Results for crystals that contain nitrogen, formation energy, mean nearest-neighbour distance and density

This log entry collects the formation energy, mean nearest-neighbour distance and density of 12 crystals that contain nitrogen, calculated at the PET-OMat-S level in UPET 0.3.1. Mean atomic mass comes from the chemical formula, not from the calculations.

```
crystal           formation energy (eV/atom)  mean nearest-neighbour distance (Å)  mean atomic mass (u)  density (g/cm³)
Ti4Mo2BN (P-3m1)                     −0.4407                                 2.32                    51             6.21
ZrVSiN (R3m)                         −0.8333                                 2.24                    46             5.62
TaNb7N8 (Fmm2)                       −1.1540                                 2.24                    59             8.83
TaNbVN3 (P-6m2)                      −1.1401                                 2.17                    61             9.88
Mo2N (R-3m)                          −0.2872                                 2.15                    69             9.45
Si5GeP7N (Pm)                        −0.2126                                 2.12                    32             2.48
ZrHfRu3N5 (Imm2)                     −0.4605                                 2.12                    64             9.88
Hf2W2N5 (C2/m)                       −1.0030                                 2.11                    88            12.73
Ga5InN6 (R3)                         −0.4017                                 1.98                    46             6.10
ScGa3N4 (Pm)                         −0.7658                                 1.98                    39             5.16
ScGa5N6 (Cm)                         −0.6801                                 1.97                    40             5.40
CN (Pnnm)                             0.2951                                 1.43                    13             3.44
```

At the top of the range sits Hf2W2N5, with a density of 12.73 g/cm³. Si5GeP7N is at the bottom with 2.48 g/cm³. There is a general tendency for a higher density to come with a higher mean atomic mass. An exception is TaNbVN3 against Mo2N. Its density is higher (9.88 g/cm³ against 9.45 g/cm³), yet its mean atomic mass is lower (61 u against 69 u). For Mo2N the atoms weigh more on average, yet the density is lower than for TaNbVN3. They take up more room: 12.1 Å³ per atom against 10.3 Å³.